**Copper-doped crystals: density of states near the Fermi level and distance to the site's neighbours**

So what we're looking at is density of states near the Fermi level and distance to the site's neighbours for 15 copper-doped crystals, all calculated with r2SCAN in VASP.

| crystal | crystal structure | defect | DOS within 0.4 eV of the Fermi level (states/eV per atom) | mean distance to neighbours (Å) |
|---|---|---|---|---|
| MnB2 | P6/mmm | Cu-doped, cell of 24 atoms | 0.193 | 2.3173 |
| CsCo2As2 | I4/mmm | Cu-doped, cell of 25 atoms | 0.596 | 2.3695 |
| CaCo2As2 | I4/mmm | Cu-doped, cell of 25 atoms | 0.468 | 2.4259 |
| AlNi3 | Cu3Au type | Cu-doped, cell of 32 atoms | 0.630 | 2.5102 |
| Al2PtRu | Heusler | Cu-doped, cell of 32 atoms | 0.293 | 2.5566 |
| IrRu5 | R32 | Cu-doped, cell of 24 atoms | 0.845 | 2.6748 |
| Pd | fcc | Cu-doped, cell of 27 atoms | 1.659 | 2.7302 |
| Li2InAg | F-43m | Cu-doped, cell of 32 atoms | 0.323 | 2.7397 |
| SrIr2 | cubic Laves | Cu-doped, cell of 24 atoms | 0.775 | 2.7530 |
| Li4Mg3Cd | R-3m | Cu-doped, cell of 32 atoms | 0.348 | 2.7607 |
| Al7Co | P2/m | Cu-doped, cell of 32 atoms | 0.425 | 2.7724 |
| Zr2Fe | I4/mcm | Cu-doped, cell of 24 atoms | 0.947 | 2.7803 |
| AuPd | R-3m | Cu-doped, cell of 32 atoms | 0.680 | 2.7882 |
| Ti3Au | Pm-3n | Cu-doped, cell of 32 atoms | 1.024 | 2.8152 |
| Mg2Pb | antifluorite | Cu-doped, cell of 24 atoms | 0.133 | 2.8798 |

Distance to the site's neighbours and density of states near the Fermi level don't seem to be connected in any clear way for these crystals. For density of states near the Fermi level, the two ends are Cu-doped Pd at 1.659 states/eV per atom and Cu-doped Mg2Pb at 0.133 states/eV per atom.